We begin with a table of 9 beryllium vacancies and their maximum atomic spin moment, outward shift of the neighbours and maximum shift of a host atom. The values come from calculations with PBE, carried out in VASP.

| crystal | crystal structure | defect | max. spin moment of an atom (μB) | mean outward shift of neighbours (Å) | max. shift of a host atom (Å) |
|---|---|---|---|---|---|
| Be4TeO7 | F-43m | Be vacancy, cell of 47 atoms | 0.238 | 0.1 | 0.16 |
| BeO | wurtzite | Be vacancy, +2.4% biaxial strain in the (0001) plane, cell of 35 atoms | 0.333 | 0.2 | 0.22 |
| BeSO4 | I-4 | Be vacancy, cell of 29 atoms | 0.280 | 0.1 | 0.33 |
| MgBe3O4 | Cm | Be vacancy (site 1 of 3), cell of 31 atoms | 0.431 | 0.3 | 0.35 |
| ZnBe3O4 | Amm2 | Be vacancy (site 2 of 2), cell of 31 atoms | 0.284 | 0.3 | 0.35 |
| BeCo2O3 | Imm2 | Be vacancy, cell of 29 atoms | 2.266 | 0.3 | 0.36 |
| RbBe2BO3F2 | R32 | Be vacancy, cell of 35 atoms | 0.316 | 0.2 | 0.37 |
| CsBe2BO3F2 | R32 | Be vacancy, cell of 35 atoms | 0.322 | 0.2 | 0.38 |
| KBe2BO3F2 | R32 | Be vacancy, cell of 35 atoms | 0.310 | 0.2 | 0.40 |

If we compare the maximum atomic spin moment with the outward shift of the neighbours, we see a general tendency for a larger maximum atomic spin moment to come with a larger outward shift of the neighbours. The tendency is not without exceptions. Compare the Be vacancy in BeO with the Be vacancy in ZnBe3O4: the maximum atomic spin moment of the Be vacancy in BeO, 0.333 μB, is larger than the 0.284 μB of the Be vacancy in ZnBe3O4, and yet the outward shift of the neighbours of the Be vacancy in BeO, 0.2 Å, is smaller than that of the Be vacancy in ZnBe3O4, 0.3 Å.